# Density, band gap and formation energy of crystals of space group I4/mmm that contain chlorine

The table below gives the density, band gap and formation energy of 7 crystals of space group I4/mmm that contain chlorine, calculated with r2SCAN+D3(BJ) in VASP. The column for mean atomic mass needs no calculation, since the formula determines it.

| crystal | density (g/cm³) | band gap (eV) | mean atomic mass (u) | formation energy (eV/atom) |
|---|---|---|---|---|
| Ca3Cu2Cl2O4 | 4.09 | 0.00 | 35 | −2.279 |
| Na2La2AsCl5 | 3.05 | 0.29 | 58 | −2.124 |
| LiCl | 1.82 | 6.52 | 21 | −2.067 |
| Na2La2SbCl5 | 3.06 | 0.28 | 62 | −2.018 |
| Na2La2NCl5 | 3.15 | 0.15 | 52 | −1.987 |
| Na2La2BiCl5 | 3.43 | 0.30 | 71 | −1.966 |
| AuCl | 9.12 | 0.00 | 116 | 0.025 |

Along Na2La2AsCl5 0.29 eV, Na2La2SbCl5 0.28 eV, Na2La2BiCl5 0.30 eV, the band gap follows no single direction as the element moves down its group. In most cases, a crystal whose band gap is larger has a lower density. One exception is Na2La2BiCl5. Its band gap of 0.30 eV is larger than the 0.28 eV of Na2La2SbCl5, but its density, 3.43 g/cm³, is higher than that of Na2La2SbCl5, 3.06 g/cm³.